Crystals that contain cadmium: volumes per atom

The table lists volumes per atom for 7 crystals that contain cadmium, calculated with PW91 in GPAW. Mean atomic masses are obtained from the formulas, not from the calculations.

```
crystal,structure,mean atomic mass (u),volume per atom (Å³)
ZrCdN2,R-3m,57.91,13.0
Zr4AlCdC2,P-6m2,66.04,17.8
ZnCd3S4,P3m1,66.36,24.4
Cd3HgSeS3,P3m1,89.12,27.0
CdSe,rock salt,95.69,23.4
BaCd2As2,P-3m1,102.40,28.2
ZnCd3Te4,P3m1,114.13,34.1
```

In general, where the mean atomic mass is higher, the volume per atom is larger too. CdSe and ZnCd3S4 deviate from this tendency. CdSe has the higher mean atomic mass of the two (95.69 u against 66.36 u), yet its volume per atom is smaller than that of ZnCd3S4 (23.4 Å³ against 24.4 Å³). Of all entries, ZnCd3Te4 has the largest volume per atom, 34.1 Å³, and ZrCdN2 the smallest, 13.0 Å³.